For 11 crystals that contain manganese we collect here the net spin moments per atom, obtained from calculations with LDA in SIESTA 5.4.2. These calculations start from structures previously relaxed with r2SCAN. It should be kept in mind that the mean atomic mass follows from the formula alone and is not a computed result.

| crystal | structure | mean atomic mass (u) | net moment per atom (μB) |
|---|---|---|---|
| MnCO3 | R-3c | 23.0 | 0.0 |
| MnB2 | P6/mmm | 25.5 | 0.0 |
| Sr4MnPdO6 | C2/m | 50.7 | 0.3 |
| Sr2MnO3 | Immm | 46.4 | 0.6 |
| MnCu2GeS4 | Pmn2_1 | 47.9 | 0.6 |
| MnAl2O4 | spinel | 24.7 | 0.7 |
| LiMn2O4 | spinel | 25.8 | 0.7 |
| MnNi6Pd | P4/mmm | 64.2 | 0.8 |
| Cs2MnSe2 | Ibam | 95.7 | 1.0 |
| MnCoRhGe | F-43m | 72.4 | 1.2 |
| Mn4Hg2TeSe5 | P3m1 | 95.3 | 1.7 |

Crystals with a higher mean atomic mass mostly show a larger net spin moment per atom too, even if a few do not follow this pattern. Compare Sr4MnPdO6 with MnAl2O4. Although Sr4MnPdO6 has the higher mean atomic mass (50.7 u versus 24.7 u), its net spin moment per atom of 0.3 μB is smaller than that of MnAl2O4, which is 0.7 μB. A word of caution is in order. Such calculations do not establish that all of these crystals can be made, and some exist only on paper.